# Minimum optical phonon frequency and refractive index of crystals of space group P-3m1

Using VASP, the minimum optical phonon frequency and refractive index of the 9 crystals of space group P-3m1 collected in this table were computed with PBEsol.

| crystal | min. optical phonon at Γ (cm⁻¹) | long-wavelength refractive index |
|---|---|---|
| Ca3P2 | 143 | 2.804 |
| Li2CuBr3 | 40 | 2.137 |
| K2PdC2 | 53 | 2.381 |
| Rb2PdC2 | 37 | 2.329 |
| Cs3As2Cl9 | 42 | 1.974 |
| CsAlMo2O8 | 15 | 1.724 |
| CsMo2BO8 | -349 | 1.857 |
| Cs2PdC2 | 26 | 2.337 |
| La2S3 | 80 | 2.704 |

There is a general tendency for the refractive index to be higher where the minimum optical phonon frequency is higher. Compared with Cs2PdC2, Cs3As2Cl9 has a higher minimum optical phonon frequency (42 cm⁻¹ vs. 26 cm⁻¹) and still a lower refractive index (1.974 vs. 2.337), contrary to the trend. Along the series K2PdC2 2.381, Rb2PdC2 2.329, Cs2PdC2 2.337, where one element moves down its group, the refractive index does not change in one direction throughout.

In the table of phonon frequencies, imaginary modes are listed as negative values. Their presence shows that the structure, as given, is not stable.